Calculated Fermi velocity and density of states near the Fermi level for crystals of two elements

Calculations with r2SCAN in GPAW were carried out for 11 crystals of two elements, and the resulting Fermi velocity and density of states near the Fermi level are collected in the table. The crystal structures had been relaxed beforehand with PBEsol, a different method from the one used here. Unlike the other columns, the mean atomic mass is taken from the formula rather than from the calculations.

```
crystal   structure  mean Fermi velocity (×10⁵ m/s)  mean atomic mass (u)  DOS within 0.2 eV of the Fermi level (states/eV per atom)
InHg           R-3m                           13.33                 157.7                                                      0.379
Ta2Mo         P-3m1                            4.85                 152.6                                                      0.889
Hf2Cu        I4/mmm                            4.14                 140.2                                                      0.456
CuAu           Pmmn                           11.15                 130.3                                                      0.254
InPd3        I4/mmm                            7.13                 108.5                                                      0.368
Ni3Sn    Cu3Au type                            1.53                  73.7                                                      0.653
Nb2Si     CdI2 type                            6.09                  71.3                                                      0.465
TiGa         P4/mmm                            4.77                  58.8                                                      0.601
NiSi      NiAs type                            7.67                  43.4                                                      0.395
TiAl           C2/m                            3.67                  37.4                                                      0.585
Sc2C          P-3m1                            2.24                  34.0                                                      0.753
```

A higher density of states near the Fermi level mostly goes together with a lower Fermi velocity in this table. A counterexample is given by Ta2Mo and TiAl. Although Ta2Mo has the higher density of states near the Fermi level (0.889 states/eV per atom against 0.585 states/eV per atom), a higher Fermi velocity is obtained for it (4.85 ×10⁵ m/s against 3.67 ×10⁵ m/s). The highest density of states near the Fermi level in the table is found for Ta2Mo (0.889 states/eV per atom), and the lowest density of states near the Fermi level for CuAu (0.254 states/eV per atom).